Calculated effective electron mass and band gap of crystals of space group Pm

The data set covers 16 crystals of space group Pm. For each of them the table gives the effective electron mass and band gap, calculated with mBJ in VASP 6.6.1. Before these calculations, the crystal structures were relaxed with r2SCAN.

| crystal | electron mass (mₑ) | band gap (eV) |
|---|---|---|
| Cd10Te8SeS | 0.17 | 1.445 |
| AlIn3N4 | 0.17 | 1.380 |
| ScIn3N4 | 0.24 | 1.729 |
| Zn4TeSeS2 | 0.26 | 2.052 |
| SiGe2Sn3N8 | 0.26 | 2.141 |
| ScAl3Ga4N8 | 0.31 | 3.818 |
| Zn3CdO4 | 0.31 | 2.079 |
| Al8Sb3As2P3 | 0.33 | 1.330 |
| SiGe5N8 | 0.33 | 3.977 |
| Al6As5P | 0.35 | 2.092 |
| MgZn2CdO4 | 0.36 | 2.518 |
| Si2Ge3SnN8 | 0.37 | 3.547 |
| Mg3Zn2CdO6 | 0.40 | 2.874 |
| Hf3SiGe2N8 | 0.51 | 3.205 |
| KNaH2SeS | 0.75 | 4.647 |
| LaLuAl2O6 | 1.24 | 3.782 |

I see a tendency for crystals with a larger effective electron mass to have a larger band gap too, with some exceptions. Against this tendency, the band gap of MgZn2CdO4 (2.518 eV) is smaller than that of ScAl3Ga4N8 (3.818 eV), although MgZn2CdO4 has a larger effective electron mass (0.36 mₑ against 0.31 mₑ).

The tendency likewise fails for Mg3Zn2CdO6 against SiGe5N8. The effective electron mass is larger for Mg3Zn2CdO6 (0.40 mₑ) than for SiGe5N8 (0.33 mₑ), while the band gap is smaller for Mg3Zn2CdO6 (2.874 eV) than for SiGe5N8 (3.977 eV). The band gap ranges from 1.330 eV for Al8Sb3As2P3 up to 4.647 eV for KNaH2SeS.